# Results for crystals of space group Cm that contain nitrogen: band gaps

Using SIESTA 5.4.2 and PBEsol, we obtained the band gaps of 14 crystals of space group Cm that contain nitrogen, listed in the table that follows. Structural relaxation was carried out separately, with r2SCAN, ahead of these calculations. The mean atomic mass needs no calculation beyond the formula of each crystal.

| crystal | mean atomic mass (u) | band gap (eV) |
|---|---|---|
| Al3B5N8 | 15 | 3.16 |
| Al4Ga3InN8 | 34 | 2.21 |
| Sc2AlInN4 | 36 | 1.20 |
| YScAl2N4 | 30 | 0.91 |
| Y2ScInN4 | 49 | 0.84 |
| MgGe2SnN4 | 43 | 0.83 |
| Y2ScGaN4 | 44 | 0.67 |
| Y2ScAlN4 | 38 | 0.48 |
| Zr2HfN3 | 67 | 0.00 |
| HfNbN2 | 75 | 0.00 |
| Zr3NbMo2N6 | 54 | 0.00 |
| Ga2InAsN2 | 60 | 0.00 |
| TaNb3N5 | 59 | 0.00 |
| Ta2Nb2N5 | 69 | 0.00 |

As a rule, though not a strict one, the mean atomic mass decreases as the band gap increases. The trend does not hold for Y2ScInN4 and Y2ScAlN4. Although the band gap of Y2ScInN4 is larger (0.84 eV versus 0.48 eV), its mean atomic mass (49 u) is higher than that of Y2ScAlN4 (38 u).

The mean band gap is 1.59 eV among the 5 entries that contain aluminium and 0.26 eV among those that do not. Down the group, the band gap increases without interruption: Y2ScAlN4 0.48 eV, Y2ScGaN4 0.67 eV, Y2ScInN4 0.84 eV.

The band gaps reported here come from PBEsol, which usually places them lower than measurements do. Whether all of these crystals can actually be made is not something these calculations can answer, and some of them are purely hypothetical.